Using PBE as implemented in GPAW, we computed the density and volume per atom of 11 crystals that contain nickel, and the table shows them side by side. No calculation is behind the mean atomic mass. The formula of each crystal determines it.

| crystal | density (g/cm³) | volume per atom (Å³) | mean atomic mass (u) |
|---|---|---|---|
| Ni3Sn3Bi (Cm) | 9.22 | 19.1 | 105.88 |
| NiPtSiGe (Pm) | 10.09 | 14.6 | 88.62 |
| NiCuAgSn (Pmn2_1) | 9.36 | 15.5 | 87.20 |
| NiRu2 (CdI2 type) | 11.08 | 13.0 | 86.94 |
| TiCoNiMo (F-43m) | 8.33 | 13.0 | 65.36 |
| LuNiC2 (Amm2) | 9.20 | 11.6 | 64.42 |
| Ni4SiGe3 (Pm) | 7.48 | 13.3 | 60.09 |
| Al3Ga2Ni5 (P4/mmm) | 6.96 | 12.3 | 51.39 |
| CoNiP2 (P-3m1) | 6.04 | 12.3 | 44.89 |
| CoNiRuSi6 (P3m1) | 5.16 | 13.8 | 43.02 |
| CoNiB2 (Pmn2_1) | 7.27 | 8.0 | 34.81 |

A larger volume per atom generally goes with a higher mean atomic mass here, although individual crystals may not follow it. The rule does not hold for every pair. CoNiRuSi6 has a larger volume per atom than LuNiC2 (13.8 Å³ against 11.6 Å³), yet a lower mean atomic mass (43.02 u against 64.42 u). Across the table, volumes per atom run from 8.0 Å³ for CoNiB2 to 19.1 Å³ for Ni3Sn3Bi. Those that contain cobalt, 4 in all, reach a mean volume per atom of 11.8 Å³, while the remaining crystals average 14.2 Å³.